### Crystals of space group P6/mmm that contain boron: formation energy, elastic constant C44 and volume per atom

We ran SevenNet-l3i5 in SevenNet on 7 crystals of space group P6/mmm that contain boron. What came out is the formation energy, elastic constant C44 and volume per atom you see in the table.

| crystal | formation energy (eV/atom) | C44 (GPa) | volume per atom (Å³) |
|---|---|---|---|
| ZrIr3B2 | -0.56 | 108.39 | 13.2 |
| ZrRh3B2 | -0.60 | 91.22 | 12.9 |
| ZrRu3B2 | -0.49 | 100.23 | 12.8 |
| YCo3NiB | -0.36 | 57.54 | 12.4 |
| NbMoB4 | -0.49 | 67.40 | 9.1 |
| TiB2 | -1.08 | 183.76 | 8.6 |
| MgFeB4 | -0.21 | 35.02 | 8.1 |

The elastic constant C44 runs from 35.02 GPa for MgFeB4 up to 183.76 GPa for TiB2. The formation energy and the elastic constant C44 mostly pull in opposite directions. The crystals with the higher formation energy tend to have the lower elastic constant C44. But look at ZrIr3B2 and ZrRh3B2. ZrIr3B2 has the higher formation energy, -0.56 eV/atom against -0.60 eV/atom. Yet its elastic constant C44 is higher: 108.39 GPa against 91.22 GPa.